## A look at the density of states near the Fermi level, maximum atomic spin moment and degree of spin polarisation near the Fermi level of crystals that contain barium

Using SIESTA and AM05, I worked out the density of states near the Fermi level, maximum atomic spin moment and degree of spin polarisation near the Fermi level of 7 crystals that contain barium. The results are gathered in the table. The mean atomic mass in the table follows from the formula alone, not from any calculation.

| crystal | structure | DOS within 0.2 eV of the Fermi level (states/eV per atom) | mean atomic mass (u) | max. spin moment of an atom (μB) | degree of spin polarisation (%) |
|---|---|---|---|---|---|
| BaRuO3 | cubic perovskite | 0.8 | 57.28 | 0.7 | 5 |
| BaCaRu2O6 | Imm2 | 0.6 | 47.55 | 1.0 | 3 |
| BaSrRu2O6 | Imm2 | 0.6 | 52.31 | 1.1 | 6 |
| BaRu2PbO6 | Imm2 | 0.6 | 64.27 | 1.1 | 2 |
| Ba2TaRuO6 | Fm-3m | 0.5 | 65.27 | 0.4 | 32 |
| Ba2TaRuO6 | P4/mmm | 0.3 | 65.27 | 0.7 | 21 |
| Ba2NbFeO6 | P4/mmm | 0.3 | 51.94 | 3.3 | 42 |

Crystals with a higher density of states near the Fermi level mostly turn out to have a lower degree of spin polarisation near the Fermi level. The rule does not hold for BaRuO3 compared with BaRu2PbO6. Its density of states near the Fermi level is higher (0.8 states/eV per atom versus 0.6 states/eV per atom), but its degree of spin polarisation near the Fermi level is higher (5 % versus 2 %). Ba2NbFeO6 has the highest degree of spin polarisation near the Fermi level here (42 %), while BaRu2PbO6 sits at the other end with 2 %.